Computed ionisation energy and minimum direct gap for films with (100) faces

This table covers 9 films with (100) faces. For each crystal it gives the ionisation energy and minimum direct gap. The values come from calculations with HSE06@PBE in GPAW 26.7.0. The structures used here come from an earlier relaxation with PBEsol.

```
crystal         crystal structure    film  ionisation energy (eV)  minimum direct gap (eV)
Ga2InAs2P(100)              I-4m2   4.0 Å                     5.4                    1.873
Na5Br2Cl3(100)               C2/m   9.1 Å                     7.3                    5.568
MgZnHgTe3(100)               Imm2   6.7 Å                     5.6                    2.026
Al2GaAs3(100)               I-4m2   8.0 Å                     5.6                    2.284
InAlN2(100)                Pmn2_1   8.2 Å                     6.2                    2.274
ZnPbPF(100)                P4/nmm   7.9 Å                     5.1                    1.937
ZnO(100)                 P4_2/mnm   5.5 Å                     7.0                    3.230
Mg4ZnO5(100)                 C2/m  17.2 Å                     5.7                    1.789
SiGeO4(100)               P-42_1m   8.6 Å                     9.9                    4.794
```

The ionisation energy and the minimum direct gap tend to rise together. There may be exceptions. An exception is Mg4ZnO5(100). Its ionisation energy of 5.7 eV is higher than the 5.1 eV of ZnPbPF(100). Its minimum direct gap of 1.789 eV is smaller than the 1.937 eV of ZnPbPF(100). The ionisation energy ranges from 5.1 eV for ZnPbPF(100) to 9.9 eV for SiGeO4(100).